Each row gives one of 6 sheets that contain sulfur, with the electron affinity, ionisation energy and minimum direct gap calculated with PBEsol+D3(BJ) in GPAW 26.7.0. The crystal structures were relaxed with r2SCAN+D3(BJ) beforehand.

| crystal | form | electron affinity (eV) | ionisation energy (eV) | minimum direct gap (eV) |
|---|---|---|---|---|
| Sn2Se3S | 2 layers | 5.27 | 6.0 | 0.83 |
| SnS2 | 3 layers | 5.24 | 6.7 | 1.72 |
| Sn3Se2S4 | single layer | 5.23 | 6.2 | 0.97 |
| In2SeS | 2 layers | 4.67 | 5.9 | 1.23 |
| GaIn5Se4S2 | single layer | 4.50 | 6.0 | 1.63 |
| Cu2SO4 | 3 layers | 3.62 | 5.2 | 1.65 |

A larger electron affinity mostly goes with a higher ionisation energy. One exception is Sn2Se3S. It has a larger electron affinity than Sn3Se2S4, 5.27 eV against 5.23 eV, but a lower ionisation energy, 6.0 eV against 6.2 eV.